## Calculated density and lattice parameter a of crystals of the Cu3Au type that contain zinc

For 11 crystals of the Cu3Au type that contain zinc, the density and lattice parameter a were calculated with LDA in VASP 6.6.1, and the results are collected in the table.

| crystal | density (g/cm³) | a (Å) |
|---|---|---|
| MnZn3 | 8.50 | 3.660 |
| Zn3Re | 12.03 | 3.752 |
| Zn3Ag | 9.00 | 3.827 |
| NbZn3 | 8.46 | 3.842 |
| ZnPt3 | 18.95 | 3.849 |
| MgZn3 | 6.20 | 3.893 |
| Li3Zn | 2.38 | 3.918 |
| ZnAg3 | 10.51 | 3.947 |
| CaZn3 | 5.41 | 4.171 |
| ZnHg3 | 13.79 | 4.316 |
| La3Zn | 7.32 | 4.782 |

Of the crystals in the table, La3Zn has the largest lattice parameter a at 4.782 Å, and MnZn3 has the smallest, at 3.660 Å. Knowing the density of a crystal in this table says little about its lattice parameter a.